Table of distance to the site's neighbours and gap between filled and empty levels, point defects in crystals that contain oxygen

8 point defects in crystals that contain oxygen are listed below with their distance to the site's neighbours and gap between filled and empty levels. All values were calculated with r2SCAN0 in the unnamed code.

\begin{tabular}{lrrrr}
\hline
crystal & crystal structure & defect & mean distance to neighbours (Å) & gap between filled and empty levels (eV) \\
\hline
GeO2 & P4\_2/mnm & Na-doped, cell of 48 atoms & 2.078 & 0.5 \\
Ta2VO6 & P4\_2/mnm & Nb-doped, cell of 36 atoms & 1.977 & 2.5 \\
Ba3V2O8 & R-3m & 3.12\% P & 2.215 & 2.7 \\
AlAgO2 & Pna2\_1 & Ga-doped, cell of 32 atoms & 1.825 & 3.4 \\
Ca2PtO4 & Pbam & S-doped, cell of 28 atoms & 2.255 & 3.4 \\
Ba3SrTa2O9 & P6\_3/m & Se-doped, cell of 30 atoms & 2.796 & 4.4 \\
NbGaO4 & C2/m & S-doped, cell of 36 atoms & 2.241 & 4.9 \\
Sc2O3 & C2/m & Se-doped, cell of 45 atoms & 2.501 & 5.0 \\
\hline
\end{tabular}

- In most cases, the gap between filled and empty levels is larger where the distance to the site's neighbours is larger.
- One case against the trend: for Na-doped GeO2 the distance to the site's neighbours is 2.078 Å and the gap between filled and empty levels is 0.5 eV, for Ga-doped AlAgO2 the distance to the site's neighbours is 1.825 Å and the gap between filled and empty levels is 3.4 eV. The larger distance to the site's neighbours here comes with the smaller gap between filled and empty levels.
- For Ba3V2O8 with 3.12% P and S-doped NbGaO4 the distance to the site's neighbours agrees closely (2.215 Å, 2.241 Å), while the gap between filled and empty levels differs clearly (2.7 eV, 4.9 eV).